## Calculated minimum direct gap and effective hole mass for crystals that contain magnesium

Using FLEUR with PBE, I calculated the minimum direct gap and effective hole mass of 9 crystals that contain magnesium, as listed below. I used structures that had been relaxed beforehand with PBEsol. The mean atomic mass was derived from the formula rather than from the runs.

```
crystal            minimum direct gap (eV)  mean atomic mass (u)  hole mass (mₑ)
Mg3As2 (P-3m1)                         1.0                 44.55            0.17
BaMg2As2 (P-3m1)                       1.6                 67.16            0.27
MgZnSe2 (P3m1)                         1.7                 61.91            0.35
LaMg2Te3F (P-6m2)                      1.4                 84.19            0.44
Mg3ZnSe4 (R-3m)                        1.3                 56.77            0.57
MgGeN2 (R-3m)                          2.9                 31.24            0.69
MgZnO2 (P-6m2)                         2.1                 30.42            1.02
Mg5Zn2O7 (C2/m)                        3.4                 26.02            1.58
MgO (P4_2/mnm)                         3.5                 20.15            1.96
```

The effective hole mass ranged from 0.17 mₑ for Mg3As2 up to 1.96 mₑ for MgO. Crystals with a larger effective hole mass mostly had a larger minimum direct gap as well. This did not hold for Mg3ZnSe4 compared with BaMg2As2. With a larger effective hole mass of 0.57 mₑ against 0.27 mₑ, Mg3ZnSe4 still had a smaller minimum direct gap, 1.3 eV against 1.6 eV. I split the table into the 3 crystals that contain oxygen and the remainder. The mean effective hole mass was 1.52 mₑ for the first group and 0.41 mₑ for the second.